I ran PET-OMat-S calculations in UPET for 9 crystals that contain lanthanum and collected their volume per atom, shear modulus, Poisson's ratio and formation energy in the table below.

| crystal | volume per atom (Å³) | shear modulus (GPa) | Poisson's ratio | formation energy (eV/atom) |
|---|---|---|---|---|
| LaZn2SnAs (P4/nmm) | 22.694 | 7.4 | 0.442 | −0.476 |
| LaPr3Mg8 (P-4m2) | 27.685 | 14.6 | 0.321 | −0.107 |
| LaSmSb2Te2 (P4mm) | 30.430 | 15.7 | 0.367 | −1.216 |
| Cs3La2LuS6 (C2/m) | 31.406 | 21.5 | 0.260 | −1.864 |
| LaIn2Ni (Cmmm) | 24.061 | 26.5 | 0.329 | −0.424 |
| LaH2 (fluorite) | 15.050 | 31.4 | 0.282 | −0.658 |
| LaLu3S4 (Pm-3m) | 21.058 | 33.8 | 0.344 | −1.868 |
| La2Ni4Si3Ge (Amm2) | 16.634 | 52.4 | 0.299 | −0.761 |
| LaVBN (P4/nmm) | 14.171 | 72.2 | 0.272 | −0.818 |

I get the highest shear modulus for LaVBN, at 72.2 GPa, and the lowest shear modulus for LaZn2SnAs, at 7.4 GPa. On the whole, the volume per atom is smaller where the shear modulus is higher. I note Cs3La2LuS6 against LaZn2SnAs as an exception: the shear modulus is 21.5 GPa vs. 7.4 GPa, so the shear modulus of Cs3La2LuS6 is higher, while its volume per atom, 31.406 Å³, is larger than the 22.694 Å³ I get for LaZn2SnAs.